### Ionisation energy and band gap in a set of films with (010) faces that contain germanium

For 11 films with (010) faces that contain germanium, I computed the ionisation energy and band gap with the unnamed code at the PBE level, and the results are collected in the following table.

| crystal | crystal structure | film | ionisation energy (eV) | band gap (eV) |
|---|---|---|---|---|
| MgGeP2(010) | Pna2_1 | 4.1 Å | 5.7 | 1.6 |
| Ge2Sn2C(010) | Cm | 7.9 Å | 4.3 | 0.2 |
| GeSn(010) | P2_1/m | 8.8 Å, H-capped | 4.5 | 0.5 |
| SiGe(010) | Amm2 | 9.9 Å, H-capped | 4.5 | 1.0 |
| SiGe2Pb(010) | Cm | 4.2 Å | 4.6 | 0.4 |
| SiGeSn(010) | Cm | 6.3 Å, H-capped | 4.8 | 1.4 |
| Si3Ge4Sn2C(010) | Cm | 3.9 Å | 4.9 | 0.7 |
| SiGe5(010) | Imm2 | 18.1 Å, H-capped | 4.3 | 0.5 |
| K2Au2GeSe4(010) | Fddd | 10.5 Å | 5.1 | 1.5 |
| SiGeN2O(010) | Cm | 7.5 Å | 6.4 | 1.5 |
| GeSnO4(010) | Cmmm | 13.3 Å | 7.4 | 0.8 |

The table shows a general trend of higher ionisation energies in crystals with larger band gaps. The tendency does not hold for K2Au2GeSe4(010) and GeSnO4(010). The band gap is 1.5 eV for K2Au2GeSe4(010) and 0.8 eV for GeSnO4(010), so it is larger for K2Au2GeSe4(010), whereas the ionisation energy of K2Au2GeSe4(010) (5.1 eV) is lower than that of GeSnO4(010) (7.4 eV).